# Band gaps calculated for crystals that contain gallium

For 15 crystals that contain gallium, the band gaps were calculated with PBEsol using FLEUR MaX-R8.1 and are given below. The geometries were taken from an earlier relaxation with PBE. The mean atomic mass is derived from the composition and does not depend on the calculations.

| crystal | structure | band gap (eV) | mean atomic mass (u) |
|---|---|---|---|
| AlGaBi2 | P-4m2 | 0.00 | 128.7 |
| Sc3GaN4 | P-6m2 | 1.19 | 32.6 |
| LuAl2GaO6 | R3 | 3.60 | 39.5 |
| Sc3GaO6 | R3 | 4.18 | 30.1 |
| GaCd3C | Pm-3m | 0.00 | 83.8 |
| ScGaIn2N4 | P3m1 | 0.78 | 50.0 |
| AlGa3In2As3P3 | P1 | 0.64 | 65.3 |
| AlGa2BiAs2 | I-4m2 | 0.00 | 87.5 |
| GaRu | CsCl type | 0.00 | 85.4 |
| GaInN2 | R-3m | 0.34 | 53.1 |
| NbGaPb2O6 | P4/mmm | 1.24 | 67.3 |
| GaNiPtRe | F-43m | 0.00 | 127.4 |
| AlGaAsN | R3m | 0.00 | 46.4 |
| Ga2SbP | P-4m2 | 0.00 | 73.0 |
| GaAlP2 | P3m1 | 1.45 | 39.7 |

Averaged over the 3 crystals that contain oxygen, the band gap is 3.01 eV, compared with 0.37 eV for the rest. Crystals with a larger band gap mostly have a lower mean atomic mass. NbGaPb2O6 does not follow this tendency: its band gap is larger than that of AlGaAsN (1.24 eV compared with 0.00 eV), yet its mean atomic mass is higher (67.3 u compared with 46.4 u).